The following 11 point defects in crystals that contain lead were calculated with r2SCAN. The program was VASP. The table shows their maximum shift of a host atom and outward shift of the neighbours.

```json
[
  {"crystal": "SnPb4Se3S2", "crystal structure": "R-3m", "defect": "Pb vacancy (site 2 of 2), cell of 29 atoms", "max. shift of a host atom (Å)": 0.29, "mean outward shift of neighbours (Å)": 0.12},
  {"crystal": "Li2GePbS4", "crystal structure": "I-42m", "defect": "Li vacancy, cell of 31 atoms", "max. shift of a host atom (Å)": 0.26, "mean outward shift of neighbours (Å)": 0.00},
  {"crystal": "Zn2Pb6Se5S3", "crystal structure": "Pm", "defect": "Se-on-S antisite (next to 3 Zn), cell of 32 atoms", "max. shift of a host atom (Å)": 0.10, "mean outward shift of neighbours (Å)": 0.09},
  {"crystal": "Pb3SeS2", "crystal structure": "P-3m1", "defect": "Pb-on-Se antisite, cell of 36 atoms", "max. shift of a host atom (Å)": 0.08, "mean outward shift of neighbours (Å)": 0.07},
  {"crystal": "Ca2PbO4", "crystal structure": "Pbam", "defect": "Pb vacancy, cell of 27 atoms", "max. shift of a host atom (Å)": 0.33, "mean outward shift of neighbours (Å)": 0.26},
  {"crystal": "Ru4SiPb3", "crystal structure": "R3", "defect": "Pb-on-Si antisite, cell of 32 atoms", "max. shift of a host atom (Å)": 0.41, "mean outward shift of neighbours (Å)": 0.35},
  {"crystal": "Pb5Se3S2", "crystal structure": "C2/m", "defect": "Pb-on-Se antisite (site 1 of 2), cell of 30 atoms", "max. shift of a host atom (Å)": 0.13, "mean outward shift of neighbours (Å)": 0.05},
  {"crystal": "Li3Pb", "crystal structure": "Fm-3m", "defect": "Pb vacancy, cell of 31 atoms", "max. shift of a host atom (Å)": 0.21, "mean outward shift of neighbours (Å)": 0.06},
  {"crystal": "PbTe", "crystal structure": "rock salt", "defect": "Pb-on-Te antisite, cell of 32 atoms", "max. shift of a host atom (Å)": 0.02, "mean outward shift of neighbours (Å)": 0.02},
  {"crystal": "Pb2SeS", "crystal structure": "R-3m", "defect": "Pb vacancy, cell of 27 atoms", "max. shift of a host atom (Å)": 0.18, "mean outward shift of neighbours (Å)": 0.13},
  {"crystal": "ZrTiPb2O6", "crystal structure": "P4mm", "defect": "O vacancy (next to 2 Ti), cell of 29 atoms", "max. shift of a host atom (Å)": 0.27, "mean outward shift of neighbours (Å)": 0.16}
]
```

The maximum shift of a host atom and the outward shift of the neighbours tend to rise together. Where the maximum shift of a host atom is larger, the outward shift of the neighbours is mostly larger too. Not every pair follows this. The Li vacancy in Li2GePbS4 has a maximum shift of a host atom of 0.26 Å, and the Se-on-S antisite in Zn2Pb6Se5S3 one of 0.10 Å. The outward shift of the neighbours of the Li vacancy in Li2GePbS4 is smaller, however, at 0.00 Å compared with 0.09 Å. The same holds for the Pb-on-Se antisite in Pb5Se3S2 and the Pb-on-Se antisite in Pb3SeS2. The maximum shift of a host atom of the Pb-on-Se antisite in Pb5Se3S2 is 0.13 Å, and that of the Pb-on-Se antisite in Pb3SeS2 is 0.08 Å. Thus the Pb-on-Se antisite in Pb5Se3S2 has the larger maximum shift of a host atom. Its outward shift of the neighbours of 0.05 Å is nevertheless smaller than the 0.07 Å of the Pb-on-Se antisite in Pb3SeS2. Consider the 6 crystals that contain sulfur. Their mean outward shift of the neighbours is 0.08 Å. The remaining crystals average 0.17 Å.